The table below covers 9 point defects in crystals that contain bromine. Its columns give the maximum shift of a host atom, defect formation energy and outward shift of the neighbours. None of these values was measured. They come from MACE-MPA-0 calculations in MACE.

| crystal | crystal structure | defect | max. shift of a host atom (Å) | defect formation energy (eV) | mean outward shift of neighbours (Å) |
|---|---|---|---|---|---|
| YBe2BrN2 | P-6m2 | N vacancy, cell of 23 atoms | 0.540 | 2.1 | 0.53 |
| NaAg3Br2Cl2 | P4mm | Cl vacancy (next to 2 Ag and 4 Na), cell of 31 atoms | 0.398 | 2.6 | 0.15 |
| Ag3IBr2 | P-3m1 | Ag vacancy (next to 6 Br), cell of 23 atoms | 0.085 | 0.0 | 0.08 |
| CsPbBr3 | I4/mcm | Br-on-Pb antisite, cell of 30 atoms | 0.886 | 3.3 | 0.04 |
| RbKIBr | P4/mmm | I vacancy, cell of 31 atoms | 0.067 | 3.1 | 0.02 |
| Tl3Br2Cl | P-6m2 | Cl vacancy, −2.4% biaxial strain in the (0001) plane, cell of 23 atoms | 0.348 | 2.2 | -0.02 |
| Cs2Rb2BrCl3 | Pmm2 | Cl vacancy (next to 2 Br, 4 Cl, 4 Cs and 4 Rb), +0.8% biaxial strain in the (100) plane, cell of 31 atoms | 0.216 | 3.4 | -0.03 |
| Na3BrCl2 | P-6m2 | Cl-on-Br antisite, cell of 24 atoms | 0.063 | -0.4 | -0.06 |
| SrCaPBr | P4/mmm | Ca-on-Sr antisite, cell of 32 atoms | 0.065 | 0.1 | -0.06 |

Compare the maximum shift of a host atom with the outward shift of the neighbours. On the whole, a larger maximum shift of a host atom comes with a larger outward shift of the neighbours. Take the Br-on-Pb antisite in CsPbBr3 and the Cl vacancy in NaAg3Br2Cl2. The maximum shift of a host atom of the Br-on-Pb antisite in CsPbBr3 is larger, 0.886 Å against 0.398 Å. But its outward shift of the neighbours is smaller, 0.04 Å against 0.15 Å. Each defect is neutral. Its energy is counted for atoms exchanged with the pure elements.